Each of the 11 gallium-doped crystals that contain oxygen in the table was calculated with PBEsol in VASP, and the table gives the resulting change in volume per atom, maximum gap near the Fermi level and substitution energy.

| crystal | crystal structure | defect | change in volume (%) | max. gap near the Fermi level (eV) | substitution energy (eV) |
|---|---|---|---|---|---|
| Zn2SiSnO6 | P2_1/c | Ga-doped, cell of 40 atoms | 2.15 | 2.015 | 4.474 |
| Si3GeO8 | Pmmm | Ga-doped, cell of 48 atoms | 1.70 | 3.750 | 4.275 |
| AlInO3 | R3c | Ga-doped, cell of 40 atoms | 1.10 | 2.340 | 2.970 |
| MgCdSn2O6 | R3 | Ga-doped, cell of 40 atoms | -1.40 | 1.731 | 1.636 |
| GeSn3O8 | Immm | Ga-doped, cell of 24 atoms | -1.63 | 1.136 | 1.511 |
| Ba2TiSnO6 | Fm-3m | Ga-doped, cell of 40 atoms | -1.01 | 3.006 | 1.440 |
| Zn2GeSnO6 | R3 | Ga-doped, cell of 40 atoms | 0.65 | 1.483 | 1.275 |
| ZnCdSnO4 | Imma | Ga-doped, cell of 28 atoms | -2.22 | 0.726 | 1.110 |
| NaSn2BiO6 | R3 | Ga-doped, cell of 30 atoms | -1.94 | 1.770 | 1.072 |
| PbTiO3 | P4mm | Ga-doped, cell of 30 atoms | 1.65 | 1.109 | 0.979 |
| SnSiO4 | P-42_1m | Ga-doped, cell of 24 atoms | -2.29 | 2.438 | 0.635 |

In most pairs of crystals, the one with the larger change in volume per atom also has the higher substitution energy. A departure from this pattern is seen for Ga-doped PbTiO3 and Ga-doped GeSn3O8. Their changes in volume per atom are 1.65 % and -1.63 %, so Ga-doped PbTiO3 has the larger change in volume per atom, but the substitution energies are 0.979 eV and 1.511 eV, so the substitution energy of Ga-doped PbTiO3 is lower. The mean substitution energy is 3.128 eV for the 3 crystals that contain silicon and 1.499 eV for all other entries. The substitution energy ranges from 0.635 eV for Ga-doped SnSiO4 to 4.474 eV for Ga-doped Zn2SiSnO6. The energies listed are those of neutral defects, where atoms are exchanged with the pure elements.